**Calculated electron affinity and minimum direct gap for films that contain phosphorus**

Using PySCF with PBEsol+D3(BJ), we calculated the electron affinity and minimum direct gap of 6 films that contain phosphorus. The table summarises these values. Before these calculations, the structures were relaxed with a different method, PBEsol.

| crystal | crystal structure | film | electron affinity (eV) | minimum direct gap (eV) |
|---|---|---|---|---|
| Al2AsP(11-20) | R3m | 5.9 Å | 5.2 | 0.2 |
| Al2In3As2P3(11-20) | R3m | 8.2 Å | 4.2 | 1.5 |
| Al3In2P5(11-20) | R3m | 8.0 Å | 4.3 | 1.5 |
| AlP(110) | zinc blende | 11.6 Å | 4.8 | 1.6 |
| InP(110) | zinc blende | 4.2 Å | 3.7 | 1.9 |
| AlGa2P3(100) | I-4m2 | 3.9 Å | 3.8 | 2.0 |

The minimum direct gap ranges from 0.2 eV for Al2AsP(11-20) up to 2.0 eV for AlGa2P3(100). There is a general tendency for the minimum direct gap to be smaller in crystals whose electron affinity is larger. Not every pair follows this. Although AlP(110) has a larger electron affinity than Al2In3As2P3(11-20) (4.8 eV against 4.2 eV), its minimum direct gap is larger (1.6 eV against 1.5 eV).